**Crystals of space group Cmcm that contain oxygen: band gap and net spin moment per atom**

I ran r2SCAN calculations in VASP for 8 crystals of space group Cmcm that contain oxygen. The table gives their band gap and net spin moment per atom. The crystal structures had been relaxed beforehand with PBE, a different method from the one used here. Unlike the other columns, the mean atomic mass is fixed by the formula.

| crystal | band gap (eV) | mean atomic mass (u) | net moment per atom (μB) |
|---|---|---|---|
| TaCrO4 | 2.292 | 49.5 | 0.50 |
| VPO4 | 0.664 | 24.3 | 0.33 |
| FePO4 | 0.618 | 25.1 | 0.83 |
| FeAsO4 | 0.572 | 32.5 | 0.83 |
| CdIrO3 | 0.000 | 70.5 | 0.20 |
| CaNi2O4 | 0.000 | 31.6 | 0.29 |
| TiVO4 | 0.000 | 27.1 | 0.17 |
| CrBiO4 | 0.000 | 54.2 | 0.17 |

Crystals with a larger net spin moment per atom mostly have a larger band gap as well. It is a tendency, not a strict rule. FeAsO4 is one case that doesn't fit. Its net spin moment per atom of 0.83 μB is larger than the 0.33 μB of VPO4. Its band gap of 0.572 eV is smaller than the 0.664 eV of VPO4.